# Table of elastic constant C12 and minimum optical phonon frequency for crystals of space group Im-3m

For 17 crystals of space group Im-3m, elastic constant C12 and minimum optical phonon frequency were computed using MACE-MPA-0 in MACE, and the results are collected below.

| crystal | C12 (GPa) | min. optical phonon at Γ (cm⁻¹) |
|---|---|---|
| Mn3FeRu12 | 182.7 | 96.20 |
| NiCu7 | 137.6 | −41.93 |
| NbIn7 | 61.7 | −43.88 |
| Fe5Pt3 | 229.3 | −35.24 |
| Cs4GePb3Br12 | 9.0 | −63.18 |
| Mn3AlCo4 | 140.7 | 145.73 |
| Mn3Fe5 | 84.0 | 87.76 |
| Hf4Ni7Ge6 | 100.2 | 36.98 |
| Al7Pd3 | 78.6 | 70.43 |
| NiRu7 | 318.4 | −221.41 |
| Ti3AlNi4 | 139.1 | −65.27 |
| NiRh7 | 266.2 | −147.55 |
| TaW7 | 245.9 | 134.47 |
| V7Rh | 151.3 | 137.52 |
| Ti3AlCo4 | 138.7 | 124.94 |
| Ti4Co7Si6 | 114.0 | 111.99 |
| Ta4Co7Ge6 | 140.7 | −31.44 |

Within this set, the elastic constant C12 cannot be read off from the minimum optical phonon frequency. Between Cs4GePb3Br12 (9.0 GPa) and NiRu7 (318.4 GPa) lies the whole spread of elastic constant C12 in this table. Splitting the table, the 3 crystals that contain germanium give a mean elastic constant C12 of 83.3 GPa, and the remaining ones 163.4 GPa.

Phonon table: frequencies listed as negative are imaginary. An imaginary frequency shows that this form of the structure is not stable.